For 10 films with (110) faces, the surface energy and mean nearest-neighbour distance were computed with PET-OMAD-S in UPET, and the results appear in the table.

\begin{tabular}{lrrrr}
\hline
crystal & crystal structure & film & surface energy (J/m²) & mean nearest-neighbour distance (Å) \\
\hline
Li3ICl2(110) & I4/mmm & 11.0 Å & 0.0 & 2.508 \\
NaBi(110) & P4/mmm & 12.0 Å & 0.4 & 3.314 \\
Pb3TeSe2(110) & P2/m & 7.6 Å & 0.4 & 2.869 \\
InAs(110) & zinc blende & 8.8 Å & 0.5 & 2.624 \\
Mg4CdAg5(110) & P4/mmm & 4.8 Å & 0.9 & 2.800 \\
MgO(110) & rock salt & 10.5 Å & 2.3 & 2.057 \\
Rh(110) & fcc & 13.4 Å & 2.7 & 2.610 \\
Nb6C5(110) & C2/m & 13.5 Å & 2.8 & 2.103 \\
ScN(110) & rock salt & 16.0 Å & 2.9 & 2.150 \\
TiN(110) & rock salt & 7.4 Å & 3.0 & 2.013 \\
\hline
\end{tabular}

The mean nearest-neighbour distance and the surface energy tended to move in opposite directions in this table. Not every pair followed this tendency. Mg4CdAg5(110) had the larger mean nearest-neighbour distance (2.800 Å against 2.508 Å for Li3ICl2(110)), yet its surface energy was higher: 0.9 J/m² against 0.0 J/m².

ScN(110) and MgO(110) likewise went against the trend. With 2.150 Å, ScN(110) had a larger mean nearest-neighbour distance than MgO(110) with 2.057 Å, while the surface energy of ScN(110), 2.9 J/m², was higher than that of MgO(110), 2.3 J/m². InAs(110) and Rh(110) had nearly the same mean nearest-neighbour distance, 2.624 Å and 2.610 Å, but clearly different surface energies: 0.5 J/m² and 2.7 J/m².